Table of elastic constant C11, maximum zone-centre phonon frequency without LO shift and Young's modulus: crystals that contain silver

For 12 crystals that contain silver, the elastic constant C11, maximum zone-centre phonon frequency without LO shift and Young's modulus given here were computed at the PBE level using CP2K. Unlike the other columns, the mean atomic mass is obtained from the formula rather than from the calculations.

| crystal | C11 (GPa) | max. phonon at Γ, no LO shift (cm⁻¹) | mean atomic mass (u) | Young's modulus (GPa) |
|---|---|---|---|---|
| CrAgS2 (R3m) | 117.00 | 371 | 56.00 | 75.91 |
| LiAg3O2 (R-3m) | 68.47 | 751 | 60.42 | 15.30 |
| AgAuPd2 (Heusler) | 139.06 | 170 | 129.42 | 75.14 |
| TiAlCoAg (P4mm) | 174.38 | 301 | 60.41 | 131.00 |
| Li2Ag (P6/mmm) | 49.29 | 398 | 40.58 | 35.13 |
| Ag2O (Pn-3m) | 70.02 | 515 | 77.25 | 13.19 |
| AgSbS2 (R3m) | 72.30 | 304 | 73.44 | 41.54 |
| Cs2AgAsCl6 (Fm-3m) | 36.03 | 247 | 66.13 | 26.20 |
| NbAg3S4 (P-43m) | 50.08 | 378 | 68.09 | 29.71 |
| CaAg2IN (P4/mmm) | 88.00 | 379 | 79.34 | 60.55 |
| InAg3O2 (R-3m) | 43.43 | 453 | 78.40 | 13.64 |
| AgAuPd6Sn4 (P-3m1) | 160.04 | 167 | 118.18 | 61.80 |

The Young's modulus is highest for TiAlCoAg and lowest for Ag2O, with values of 131.00 GPa and 13.19 GPa respectively. Taken as a whole, the entries with a higher Young's modulus also show a higher elastic constant C11 in most cases. A case that does not fit is the comparison of Li2Ag (Young's modulus 35.13 GPa, elastic constant C11 49.29 GPa) with Ag2O (Young's modulus 13.19 GPa, elastic constant C11 70.02 GPa), where the higher Young's modulus is accompanied by a lower elastic constant C11. Of the crystals in the table, 3 contain oxygen. Their mean Young's modulus is 14.04 GPa, while that of the rest is 59.66 GPa.

These results do not indicate whether every crystal listed can be made. Some of them exist only on paper.